This table covers 9 crystals of four elements. The columns give density of states near the Fermi level and Fermi velocity, calculated with RPBE in SIESTA.

```
crystal,structure,DOS within 0.2 eV of the Fermi level (states/eV per atom),mean Fermi velocity (×10⁵ m/s)
TiCuIrW,P4mm,0.80,2.16
AlCoAgIr,F-43m,1.17,2.55
ZrHfAsC,P3m1,0.68,2.97
TiCuRuW,P4mm,0.73,3.14
NbCoIrRu,Pmmm,0.89,3.85
CoIrRuW,Pmmm,0.58,4.35
ZrHfCN,P3m1,0.32,5.09
HfNbCN,R3m,0.35,6.38
HfSiCN,P4/mmm,0.29,7.79
```

Crystals with a higher density of states near the Fermi level mostly have a lower Fermi velocity. NbCoIrRu and ZrHfAsC break the trend. The density of states near the Fermi level is higher for NbCoIrRu (0.89 states/eV per atom) than for ZrHfAsC (0.68 states/eV per atom). The Fermi velocity is higher for NbCoIrRu (3.85 ×10⁵ m/s) than for ZrHfAsC (2.97 ×10⁵ m/s). The crystals that contain nitrogen number 3. Their density of states near the Fermi level is 0.32 states/eV per atom on average, against 0.81 states/eV per atom for the others.